## Results for crystals that contain indium: formation energy and density

Calculations were carried out with the unnamed plane-wave code at the PBE+D3(BJ) level for 8 crystals that contain indium. The formation energy and density obtained are listed below. The mean atomic mass was determined from the formula of each crystal, not from the calculations.

```
crystal         structure  mean atomic mass (u)  formation energy (eV/atom)  density (g/cm³)
In3BiTe5Se             Cm                   127                       -0.24            7.039
In2Te3           I4_1/amd                   122                       -0.15            6.926
Ga2In2AsN3           P3m1                    61                       -0.03            6.241
InCuI4               P2/m                   114                       -0.60            5.866
GaIn3Se4               Pm                    91                       -0.49            5.413
AlIn7Te2Se3S3        P3m1                    89                       -0.46            5.129
Al4In4Te2Se3S3       P3m1                    72                       -0.51            4.468
ScInS3               P3m1                    51                       -1.18            3.551
```

The density and the mean atomic mass are found to rise together in most cases. A departure from this tendency is seen for Ga2In2AsN3 and GaIn3Se4. Although the density of Ga2In2AsN3 (6.241 g/cm³) is higher than that of GaIn3Se4 (5.413 g/cm³), its mean atomic mass is lower, at 61 u against 91 u. The lower density of GaIn3Se4 compared with Ga2In2AsN3 is obtained despite its heavier atoms. The reason is the volume per atom, which is 27.99 Å³ for GaIn3Se4 and 16.17 Å³ for Ga2In2AsN3. Density being mean atomic mass over volume per atom, the difference in volume decides the result. The highest density in the table is found for In3BiTe5Se (7.039 g/cm³), and the lowest for ScInS3 (3.551 g/cm³).

Calculations of this kind do not establish that every crystal listed can be made. Some of them exist only on paper.